## Table of density and effective electron mass for crystals of space group P4/mmm that contain oxygen

The following table gives calculated values for 12 crystals of space group P4/mmm that contain oxygen: the density and effective electron mass, obtained with PBE in CP2K 2026.2. Of the listed quantities, the mean atomic mass is the one that does not depend on the calculations, since the formula determines it.

| crystal | mean atomic mass (u) | density (g/cm³) | electron mass (mₑ) |
|---|---|---|---|
| BaPbO2 | 94 | 7.62 | 0.176 |
| Ba2ZrPbO6 | 67 | 6.94 | 0.268 |
| CaTi2ZnO6 | 30 | 4.27 | 0.389 |
| Sr3Zr2SnO9 | 47 | 5.40 | 0.406 |
| Li2TaNbO6 | 38 | 5.17 | 0.407 |
| Ba2NbAlO6 | 49 | 6.09 | 0.416 |
| Ca2ScNbO6 | 31 | 3.94 | 0.423 |
| LiZr2AsO6 | 36 | 4.31 | 0.428 |
| LaYSc2O6 | 41 | 5.20 | 0.510 |
| LaLu2YO6 | 67 | 7.41 | 0.530 |
| SrCaTi2O6 | 32 | 4.40 | 0.561 |
| Sr3Ti2SnO9 | 41 | 5.32 | 0.630 |

There is a general trend in the table. When the mean atomic mass is higher, the density is in most cases higher as well. The trend does not hold for Ca2ScNbO6 and CaTi2ZnO6. Although Ca2ScNbO6 has the higher mean atomic mass, 31 u compared with 30 u, its density of 3.94 g/cm³ is lower than that of CaTi2ZnO6, 4.27 g/cm³.

For Ca2ScNbO6 the lower density follows from the space its atoms occupy. Each atom has 13.22 Å³, while in CaTi2ZnO6 each has 11.57 Å³, and this outweighs the heavier atoms of Ca2ScNbO6. The density ranges from 3.94 g/cm³ for Ca2ScNbO6 to 7.62 g/cm³ for BaPbO2. Among the crystals, 3 contain barium. Their mean density is 6.88 g/cm³, while the other crystals have a mean of 5.05 g/cm³.